Crystals of space group P3m1: elastic constant C44 and mean nearest-neighbour distance

Below are calculated elastic constant C44 and mean nearest-neighbour distance for 13 crystals of space group P3m1. Method: PET-MAD-S 1.6+D3(BJ), program: UPET.

| crystal | C44 (GPa) | mean nearest-neighbour distance (Å) |
|---|---|---|
| Al6As5P | 33 | 2.4248 |
| Al2InAsP2 | 33 | 2.3946 |
| YAlGaN3 | 93 | 2.1551 |
| In6As5P | 22 | 2.6069 |
| GaIn2SbP2 | 25 | 2.4914 |
| Al4Te2SeS | 10 | 2.5159 |
| Al8Te2Se3S3 | 5 | 2.4498 |
| AlInAsP | 27 | 2.4659 |
| ZrHfTi2S8 | 11 | 2.4895 |
| SiPbC2 | 64 | 1.9713 |
| HfPI | 11 | 2.6772 |
| Hf2Se3S | 8 | 2.6229 |
| Ga6As5P | 35 | 2.4172 |

As a rule, though with exceptions, the elastic constant C44 is lower where the mean nearest-neighbour distance is larger. This does not hold for In6As5P and Al8Te2Se3S3, though: the mean nearest-neighbour distance of In6As5P is larger (2.6069 Å compared with 2.4498 Å), yet its elastic constant C44 is higher than that of Al8Te2Se3S3 (22 GPa compared with 5 GPa). The highest elastic constant C44 belongs to YAlGaN3 (93 GPa), the lowest to Al8Te2Se3S3 (5 GPa). Going down the group in Al6As5P 33 GPa, Ga6As5P 35 GPa, In6As5P 22 GPa, the elastic constant C44 doesn't move in one direction all the way.